**Crystals of four elements: longitudinal speed of sound, Poisson's ratio, effective electron mass and Debye temperature**

The table lists the longitudinal speed of sound, Poisson's ratio, effective electron mass and Debye temperature of 8 crystals of four elements, calculated with PBEsol in GPAW.

<table>
<tr><th>crystal</th><th>structure</th><th>longitudinal speed of sound (km/s)</th><th>Poisson's ratio</th><th>electron mass (mₑ)</th><th>elastic Debye temperature (K)</th></tr>
<tr><td>Lu2VAsO8</td><td>I-4m2</td><td>5.8</td><td>0.32</td><td>2.14</td><td>428.2</td></tr>
<tr><td>Mg2AlCuS4</td><td>I-42m</td><td>6.1</td><td>0.35</td><td>0.22</td><td>359.2</td></tr>
<tr><td>Al6Sb3As2P</td><td>Pmm2</td><td>5.3</td><td>0.27</td><td>0.29</td><td>335.9</td></tr>
<tr><td>Al2CuAuSe4</td><td>I-4</td><td>4.2</td><td>0.36</td><td>0.08</td><td>231.5</td></tr>
<tr><td>CsNaGeCl6</td><td>F-43m</td><td>3.1</td><td>0.30</td><td>0.46</td><td>180.1</td></tr>
<tr><td>K2AlInTe4</td><td>I-42m</td><td>2.8</td><td>0.25</td><td>0.31</td><td>168.9</td></tr>
<tr><td>NaAlCd2Te4</td><td>I-42m</td><td>3.1</td><td>0.37</td><td>0.12</td><td>147.9</td></tr>
<tr><td>Cs2CdPbBr6</td><td>Fm-3m</td><td>2.8</td><td>0.33</td><td>0.26</td><td>142.0</td></tr>
</table>

Most crystals with a higher Poisson's ratio have a smaller effective electron mass, with some exceptions. The trend does not always hold. Lu2VAsO8 has a higher Poisson's ratio than Al6Sb3As2P (0.32 against 0.27), yet its effective electron mass is larger: 2.14 mₑ compared with 0.29 mₑ. Crystals that contain aluminium, 5 in number, average 0.20 mₑ in effective electron mass, compared with 0.95 mₑ for the rest. The largest effective electron mass belongs to Lu2VAsO8 with 2.14 mₑ, the smallest effective electron mass to Al2CuAuSe4 with 0.08 mₑ.